**Data on crystals that contain aluminium: effective electron mass, density, effective hole mass and mean nearest-neighbour distance**

The values in this table are calculated effective electron mass, density, effective hole mass and mean nearest-neighbour distance for 8 crystals that contain aluminium, obtained with mBEEF as implemented in VASP 6.6.1.

| crystal | structure | electron mass (mₑ) | density (g/cm³) | hole mass (mₑ) | mean nearest-neighbour distance (Å) |
|---|---|---|---|---|---|
| Al2GaSbP2 | Imm2 | 0.21 | 3.7 | 0.3 | 2.433 |
| ScAlIn2N4 | P2/m | 0.17 | 6.6 | 0.5 | 2.190 |
| Al2CO | P-4m2 | 0.29 | 3.1 | 0.7 | 1.919 |
| LiAlS2 | P6_3/mmc | 0.50 | 2.1 | 0.8 | 2.272 |
| ZnAlSbS | R3m | 0.19 | 4.1 | 0.3 | 2.422 |
| Al2CS | P-4m2 | 0.28 | 2.7 | 0.5 | 2.062 |
| Al2GaP2N | Imm2 | 0.26 | 3.3 | 0.4 | 2.163 |
| AlAuS2 | P6_3/mmc | 0.31 | 6.2 | 0.6 | 2.313 |

Crystals with a larger effective hole mass mostly have a larger effective electron mass as well. Compare ScAlIn2N4 and Al2GaSbP2: the effective hole mass is 0.5 mₑ for ScAlIn2N4 and 0.3 mₑ for Al2GaSbP2, while the effective electron mass is 0.17 mₑ and 0.21 mₑ. So the crystal with the larger effective hole mass here has the smaller effective electron mass.